## Computed volume per atom, density of states near the Fermi level and density of crystals that contain lead

The volume per atom, density of states near the Fermi level and density in the following table were computed in CP2K 2026.2 with PBEsol, for 13 crystals that contain lead. The mean atomic mass needs no calculation of this kind, since it follows from the formula of each crystal.

\begin{tabular}{lrrrr}
\hline
crystal & mean atomic mass (u) & volume per atom (Å³) & DOS within 0.2 eV of the Fermi level (states/eV per atom) & density (g/cm³) \\
\hline
TiNbPb2O6 (P4/mmm) & 65.1 & 12.918 & 0.235 & 8.370 \\
Si3Sn2Pb2C3 (R3m) & 77.2 & 18.627 & 0.229 & 6.883 \\
NbPb2BiO6 (P4/mmm) & 81.2 & 15.472 & 0.171 & 8.718 \\
CoNi3GePb (P3m1) & 85.8 & 13.736 & 0.813 & 10.373 \\
Ge3Pb2C (P3m1) & 107.4 & 25.440 & 0.203 & 7.009 \\
SnPbSbN (P3m1) & 115.4 & 24.226 & 0.319 & 7.911 \\
GaPd5Pb (R3m) & 115.6 & 16.330 & 0.514 & 11.752 \\
Rh3Pb2Se2 (R-3m) & 125.9 & 20.378 & 0.482 & 10.257 \\
Pd3Pb2Se2 (R-3m) & 127.4 & 21.771 & 0.443 & 9.715 \\
GeSn2Pb3 (Imm2) & 155.3 & 37.617 & 0.246 & 6.854 \\
HgSnPb2Te4 (P4/mmm) & 155.5 & 32.419 & 0.275 & 7.966 \\
SrPb3 (Cu3Au type) & 177.3 & 32.273 & 0.351 & 9.123 \\
LaIrPb3 (I4mm) & 190.5 & 28.123 & 0.355 & 11.251 \\
\hline
\end{tabular}

Of all the crystals here, CoNi3GePb has the highest density of states near the Fermi level (0.813 states/eV per atom), while NbPb2BiO6 has the lowest (0.171 states/eV per atom). Crystals with a higher density of states near the Fermi level mostly have a higher density as well.

This does not hold for GeSn2Pb3 and NbPb2BiO6. Although GeSn2Pb3 has a higher density of states near the Fermi level, 0.246 states/eV per atom against 0.171 states/eV per atom, its density of 6.854 g/cm³ is lower than the 8.718 g/cm³ of NbPb2BiO6. SnPbSbN and TiNbPb2O6 go against the tendency as well: SnPbSbN has the higher density of states near the Fermi level (0.319 states/eV per atom against 0.235 states/eV per atom), yet its density of 7.911 g/cm³ is lower than the 8.370 g/cm³ of TiNbPb2O6. The density of states near the Fermi level is almost the same for SrPb3 and LaIrPb3, 0.351 states/eV per atom and 0.355 states/eV per atom, while the density differs clearly, 9.123 g/cm³ against 11.251 g/cm³.